For 11 crystals that contain lithium, I calculated the formation energy, net spin moment per atom and band gap on the k-point mesh with PBE+U as implemented in VASP. The results are collected in the following table. Gaps under 0.1 eV are given as zero. The mean atomic mass follows from the formula alone and is not a result of the calculations.

```
crystal      structure  formation energy (eV/atom)  mean atomic mass (u)  net moment per atom (μB)  gap on the k-point mesh (eV)
LiCr3O6             P2                      -2.104                    26                       0.7                           0.6
LiMn3Cr4O12       Im-3                      -2.099                    29                       1.1                           0.0
Li4Fe2O5          C2/c                      -1.837                    20                       0.0                           2.4
Li2MnSiO4       Pmn2_1                      -2.702                    20                       0.0                           3.4
Li2V3BiO8         C2/c                      -2.302                    36                       0.0                           1.2
Li2V3O7           Fmmm                      -2.429                    23                       0.2                           1.0
Li3VNi3O8         R-3m                      -1.726                    25                       0.3                           0.0
NaLiFe2F7         Imma                      -2.802                    25                       0.1                           1.6
LiCoAgF4            P2                      -2.234                    36                       0.2                           2.0
LiTl2FeF6        Fm-3m                      -2.542                    59                       0.0                           2.8
Li2EuTa2O7      I4/mmm                      -3.210                    53                       0.6                           0.3
```

In general, the band gap on the k-point mesh is smaller where the net spin moment per atom is larger, though not in every case. The tendency does not hold for LiCr3O6 and Li3VNi3O8. The net spin moment per atom of LiCr3O6 is larger (0.7 μB, against 0.3 μB for Li3VNi3O8). Its band gap on the k-point mesh is larger (0.6 eV, against 0.0 eV).